Calculated with RPBE in VASP, the work function and density of states near the Fermi level of 9 films that contain silicon are collected in the table below. All calculations start from structures previously relaxed with PBEsol.

```
crystal	crystal structure	film	work function (eV)	DOS within 0.2 eV of the Fermi level (states/eV per atom)
CaSi(001)	Cmcm	3.9 Å	2.710	1.21
ScHfSi(11-20)	P6_3/mmc	4.7 Å	3.085	1.21
Zr2Si(101)	I4/mcm	4.1 Å	3.295	1.05
Ti2Si3Ge(001)	P2/c	8.6 Å	3.688	0.67
ZrCuSiAs(100)	P4/nmm	3.6 Å	4.567	0.65
TiNiSi2(100)	Pmn2_1	9.5 Å	4.173	0.48
TiPtSi2(100)	Pmn2_1	8.0 Å	4.267	0.47
NiPdSi2(010)	Pmn2_1	16.1 Å	4.652	0.40
PdPtSiGe(010)	P2_1/m	7.2 Å	4.518	0.36
```

The density of states near the Fermi level and the work function tend to move in opposite directions: crystals with a higher density of states near the Fermi level mostly show a smaller work function. With a density of states near the Fermi level of 0.65 states/eV per atom, ZrCuSiAs(100) exceeds TiPtSi2(100) (0.47 states/eV per atom) in this respect, yet the work function of ZrCuSiAs(100), 4.567 eV, is larger than that of TiPtSi2(100), 4.267 eV.